Computed change in volume per atom and maximum gap near the Fermi level of point defects in crystals that contain gallium

We report the change in volume per atom and maximum gap near the Fermi level of 13 point defects in crystals that contain gallium. Each value was calculated with r2SCAN+D4, as implemented in the unnamed plane-wave code.

```
crystal	crystal structure	defect	change in volume (%)	max. gap near the Fermi level (eV)
AgGaS2	I-42d	10% In	1.348	1.5
Ga2TeSe2	I4_1md	Sb-doped, cell of 30 atoms	-0.092	0.8
AlGaInP3	P3m1	Mg-doped, +1% biaxial strain in the (0001) plane, cell of 24 atoms	0.211	1.4
Ga2Te5	I4/m	6.25% Zn	-0.846	1.2
GaS	R-3m	As-doped, +2.4% biaxial strain in the (0001) plane, cell of 64 atoms	-0.657	1.1
GaCuTe2	I-42d	Cd-doped, cell of 40 atoms	0.757	0.8
Ga5InP6	Cm	As-doped, cell of 24 atoms	0.927	1.7
AlGa2SbAs2	P3m1	5.56% Zn	-0.320	0.2
AlGaCu2S4	I-42m	As-doped, cell of 32 atoms	1.070	1.0
GaInCuAgTe4	I-4	12.5% Hg	0.465	0.5
AlGaIn2P4	Pm	25% Si	2.523	0.6
Ga3InSe4	P2_1/m	Hg-doped, cell of 32 atoms	-1.012	0.9
GaSe	P-6m2	Li-doped, cell of 32 atoms	0.734	0.7
```

Of the crystals in the table, AlGaIn2P4 with 25% Si has the largest change in volume per atom (2.523 %) and Hg-doped Ga3InSe4 the smallest change in volume per atom (-1.012 %). No systematic trend connects the change in volume per atom with the maximum gap near the Fermi level in the table. Averaged over the 3 crystals that contain phosphorus, the change in volume per atom is 1.220 %, against 0.145 % for the other crystals.